Here you find 16 crystals that contain ytterbium with their band gap and formation energy, all calculated with PBE using VASP 6.6.1.

| crystal | band gap (eV) | formation energy (eV/atom) |
|---|---|---|
| Ba2YbSbO6 (Fm-3m) | 3.237 | -2.714 |
| YbNbO4 (Cmmm) | 2.240 | -3.116 |
| YbZnS2 (R-3m) | 2.167 | -1.335 |
| BaYbPI (R3m) | 1.458 | -1.461 |
| YbPbTe2 (R-3m) | 1.390 | -1.018 |
| BaYbPBr (R3m) | 1.385 | -1.592 |
| BaYbPCl (R3m) | 1.296 | -1.664 |
| YbMnO2 (R-3m) | 0.455 | -2.326 |
| Yb3SnO (Pm-3m) | 0.000 | -1.798 |
| YbMnReSb2 (P3m1) | 0.000 | -0.006 |
| YbTlSeS (R3m) | 0.000 | -1.086 |
| YbBiSb (Amm2) | 0.000 | -0.601 |
| YbMnCrBi2 (P3m1) | 0.000 | -0.019 |
| YbNi2SiGe (I4mm) | 0.000 | -0.667 |
| YbPdBi (half-Heusler) | 0.000 | -0.793 |
| YbScSb4 (Amm2) | 0.000 | -0.535 |

I see a tendency for formation energy and band gap to move in opposite directions, with some exceptions. Among the exceptions I count YbPbTe2 and Yb3SnO. Here the crystal with the higher formation energy, YbPbTe2 (-1.018 eV/atom against -1.798 eV/atom), has the larger band gap (1.390 eV against 0.000 eV). The same happens with YbZnS2 and YbMnO2. Although the formation energy of YbZnS2 is higher than that of YbMnO2 (-1.335 eV/atom and -2.326 eV/atom), the band gap of YbZnS2 is larger: 2.167 eV compared with 0.455 eV. The formation energy ranges from -3.116 eV/atom for YbNbO4 up to -0.006 eV/atom for YbMnReSb2. Averaged over the 4 crystals that contain oxygen, the formation energy is -2.489 eV/atom, against -0.898 eV/atom for the rest.